For 8 crystals that contain zirconium we tabulate the mean nearest-neighbour distance and density. These are computed results, obtained with rev-vdW-DF2 using Quantum ESPRESSO. The mean atomic mass in the table is not a calculated result. It follows directly from the chemical formula.

| crystal | mean nearest-neighbour distance (Å) | mean atomic mass (u) | density (g/cm³) |
|---|---|---|---|
| ZrCl3 (P6_3/mcm) | 2.5474 | 49 | 3.1 |
| Zr2WSnS8 (P3m1) | 2.5354 | 62 | 4.8 |
| ZrHf2S6 (P-3m1) | 2.5547 | 71 | 5.3 |
| ZrPtSe2S2 (P3m1) | 2.5301 | 85 | 6.4 |
| ZrSn3Se8 (P-3m1) | 2.7190 | 90 | 5.7 |
| ZrHf2TiSe8 (P-3m1) | 2.6512 | 94 | 6.4 |
| ZrHfTi2Te8 (P2/m) | 2.8077 | 116 | 6.8 |
| ZrWTe4 (P2/m) | 2.7976 | 131 | 8.0 |

For the mean nearest-neighbour distance, the extremes are ZrHfTi2Te8 (2.8077 Å) and ZrPtSe2S2 (2.5301 Å), the former being the largest and the latter the smallest. As a general trend, a crystal with a larger mean nearest-neighbour distance tends to have a higher mean atomic mass too. Compare ZrCl3 with ZrPtSe2S2. The mean nearest-neighbour distance is 2.5474 Å for ZrCl3 and 2.5301 Å for ZrPtSe2S2, so ZrCl3 has the larger mean nearest-neighbour distance, but its mean atomic mass is lower: 49 u against 85 u.